## Data for point defects in crystals that contain oxygen: change in volume per atom, maximum gap near the Fermi level and distance to the site's neighbours

The table below lists the change in volume per atom, maximum gap near the Fermi level and distance to the site's neighbours of 6 point defects in crystals that contain oxygen, as I calculated them with PBEsol+U in Quantum ESPRESSO 7.5.

```
crystal,crystal structure,defect,change in volume (%),max. gap near the Fermi level (eV),mean distance to neighbours (Å)
ZnO,wurtzite,25% Mg,-0.23,1.614,1.9686
HfO2,P4_2/nmc,25% V,-1.47,1.468,1.8294
Ba2ZrTiO6,Fm-3m,16.7% N,1.90,1.261,2.1062
MgZnO2,P-6m2,25% N,2.14,1.164,2.0575
BaZn2O3,Immm,25% In,6.68,1.138,2.1908
MgZn2CdO4,Pm,25% N,0.50,0.319,2.0548
```

I find that a larger distance to the site's neighbours usually goes with a larger change in volume per atom here. One deviation concerns Ba2ZrTiO6 with 16.7% N and MgZnO2 with 25% N: with 2.1062 Å against 2.0575 Å, Ba2ZrTiO6 with 16.7% N has the larger distance to the site's neighbours, yet its change in volume per atom, 1.90 %, is smaller than the 2.14 % of MgZnO2 with 25% N. The distance to the site's neighbours ranges from 1.8294 Å for HfO2 with 25% V to 2.1908 Å for BaZn2O3 with 25% In.